The band gaps of 12 crystals that contain germanium were calculated with HSEsol in the unnamed code, and the results are collected in the following table. All values refer to crystal structures that had been relaxed with r2SCAN in an earlier step. The mean atomic mass is included for reference. It is derived from the formula rather than from the calculations.

```
crystal    structure  band gap (eV)  mean atomic mass (u)
HfGe2N4          R3m           2.17                  54.3
SiGe2Sn           Pm           0.26                  73.0
CdGeAs2        I-42d           0.37                  83.7
GaRu3Ge2       P-6m2           0.00                  86.4
GeSb2Te4       I-4m2           0.00                 118.1
V2GeO4F2        Pnma           2.57                  30.7
GeS2           I-42d           3.61                  45.6
Cr2GeO4F2       Pnma           4.22                  31.0
Zr2HfGeO8       Amm2           4.18                  46.8
HgGeSnO          R3m           0.00                 102.0
NbGe2         P6_222           0.00                  79.4
Si7GeSn2          Cm           0.77                  50.7
```

Band gap and mean atomic mass are negatively correlated in this set: crystals whose band gap is larger mostly have a lower mean atomic mass. This does not apply to every pair. Zr2HfGeO8 has a larger band gap than V2GeO4F2 (4.18 eV and 2.57 eV) and nevertheless a higher mean atomic mass (46.8 u and 30.7 u). Separating the 4 crystals that contain oxygen from the others gives mean band gaps of 2.74 eV and 0.90 eV, respectively.